# Computed densities of states near the Fermi level across crystals of space group P6_3/mmc

This table collects 15 crystals of space group P6_3/mmc. Their densities of states near the Fermi level were calculated with CP2K 2026.2 at the PBE level. We started from structures that had been relaxed with PBEsol. The mean atomic mass column needs no calculation of its own, since the formula fixes it.

| crystal | mean atomic mass (u) | DOS within 0.2 eV of the Fermi level (states/eV per atom) |
|---|---|---|
| Ru3Mo | 100 | 0.96 |
| Hf2InC | 121 | 0.24 |
| Ru3Re | 122 | 0.67 |
| GaAu2 | 155 | 0.31 |
| Ti2InC | 56 | 0.30 |
| ScTe | 86 | 0.53 |
| Zr2InC | 77 | 0.28 |
| Pt2Si | 139 | 0.41 |
| CuAu2 | 152 | 0.28 |
| NbC | 52 | 0.23 |
| NiRe3 | 154 | 0.38 |
| Ti2Ga | 55 | 1.18 |
| AgAu2 | 167 | 0.25 |
| TiP | 39 | 0.36 |
| AlGeN2 | 32 | 0.37 |

For these crystals, mean atomic mass and density of states near the Fermi level vary largely independently of each other. Along Ti2InC 0.30 states/eV per atom, Zr2InC 0.28 states/eV per atom, Hf2InC 0.24 states/eV per atom, where one element descends its group, the density of states near the Fermi level drops steadily from one member to the next.